## Density of states near the Fermi level and formation energy of crystals of space group Pmm2

Below are the density of states near the Fermi level and formation energy of 15 crystals of space group Pmm2. They were calculated with SIESTA, using AM05.

| crystal | DOS within 0.2 eV of the Fermi level (states/eV per atom) | formation energy (eV/atom) |
|---|---|---|
| TaRuPb2O6 | 0.3 | -1.683 |
| TaRuSn2O6 | 0.3 | -1.612 |
| Zr2TiVSi4 | 0.5 | -0.609 |
| Ag3Pd3Sn2 | 0.4 | -0.248 |
| Al2Cu3Ag3 | 0.3 | -0.059 |
| Cu6SiSn | 0.2 | -0.045 |
| TiNbCu6 | 0.5 | -0.018 |
| TiTaCu6 | 0.5 | -0.014 |
| GaCu6Sb | 0.3 | -0.006 |
| GaIn3Bi3As | 0.1 | -0.003 |
| In2Cu3Ag3 | 0.3 | 0.048 |
| TiCu6Mo | 0.4 | 0.090 |
| TiCu6W | 0.4 | 0.127 |
| Cu3Ag3Bi2 | 0.4 | 0.192 |
| InBSbAs | 0.5 | 0.285 |

Comparing formation energy with density of states near the Fermi level for these crystals gave no clear tendency in either direction. The mean formation energy was -1.103 eV/atom for the 3 crystals that contain tantalum, and -0.021 eV/atom for the rest. Of all entries, the formation energy of InBSbAs was highest (0.285 eV/atom), and that of TaRuPb2O6 was lowest (-1.683 eV/atom).